Table of density of states near the Fermi level and formation energy for crystals of space group R-3m

I ran optB88-vdW calculations in SIESTA 5.4.2 for 9 crystals of space group R-3m, and the table collects the resulting density of states near the Fermi level and formation energy. The average atomic mass is just a consequence of the composition, so it is not an output of the calculations.

\begin{tabular}{lrrr}
\hline
crystal & DOS within 0.2 eV of the Fermi level (states/eV per atom) & mean atomic mass (u) & formation energy (eV/atom) \\
\hline
InAg & 0.37 & 111 & 0.043 \\
Ti2PTe2 & 0.47 & 76 & -0.947 \\
AuO2 & 0.81 & 76 & 0.128 \\
Zr2Hf2C3N & 0.15 & 74 & -1.393 \\
TiMo & 1.27 & 72 & 0.135 \\
TiSe2 & 0.28 & 69 & -1.209 \\
Zr4HfN5 & 0.35 & 61 & -2.201 \\
CoNi & 1.14 & 59 & 0.006 \\
NbMoN2 & 0.72 & 54 & -0.913 \\
\hline
\end{tabular}

In most cases, a crystal whose formation energy is higher also has a density of states near the Fermi level that is higher. An example that does not fit is InAg against NbMoN2: 0.043 eV/atom against −0.913 eV/atom in formation energy, but 0.37 states/eV per atom against 0.72 states/eV per atom in density of states near the Fermi level, so the density of states near the Fermi level of InAg is lower.